Calculations were carried out with VASP at the LDA level for 16 films with (100) faces that contain germanium. The work function and density of states near the Fermi level obtained are listed below. All structures had been relaxed previously, using PBEsol.

| crystal | crystal structure | film | work function (eV) | DOS within 0.2 eV of the Fermi level (states/eV per atom) |
|---|---|---|---|---|
| WSiGe(100) | I4mm | 6.5 Å | 5.1 | 0.74 |
| MoGe2(100) | Pnma | 12.6 Å | 5.0 | 0.49 |
| NiPd2RuGe2(100) | P4/nmm | 7.3 Å | 5.0 | 0.72 |
| NiGe(100) | Pnma | 13.3 Å | 4.9 | 0.46 |
| Ni2SiGe(100) | P2_1 | 9.2 Å | 4.9 | 0.38 |
| Mn2SiGe(100) | P2_1 | 13.7 Å | 4.6 | 0.76 |
| Ti2Si3Ge(100) | C2 | 4.2 Å | 4.5 | 0.69 |
| YCu2Ge2(100) | I4/mmm | 8.0 Å | 4.4 | 0.51 |
| HfTiSi3Ge(100) | – | 9 Å, Ge at the surface | 4.3 | 0.48 |
| Hf2Ti2Si6GeSn(100) | – | 9 Å, Sn at the surface | 4.3 | 0.56 |
| TiGe2(100) | Fddd | 5.0 Å | 4.3 | 0.73 |
| SrPtGe3(100) | I4mm | 9.0 Å | 4.3 | 0.37 |
| ZrTiSi3Ge(100) | C2 | 8.7 Å | 4.2 | 0.48 |
| CaZn2Ge2(100) | P4/nmm | 8.5 Å | 4.2 | 0.31 |
| Ti2SiGe(100) | C2/m | 8.7 Å | 4.0 | 0.75 |
| Y2NiCuGe(100) | – | 8 Å, Cu at the surface | 3.9 | 0.83 |

For the crystals listed, the density of states near the Fermi level does not follow the work function in any evident way.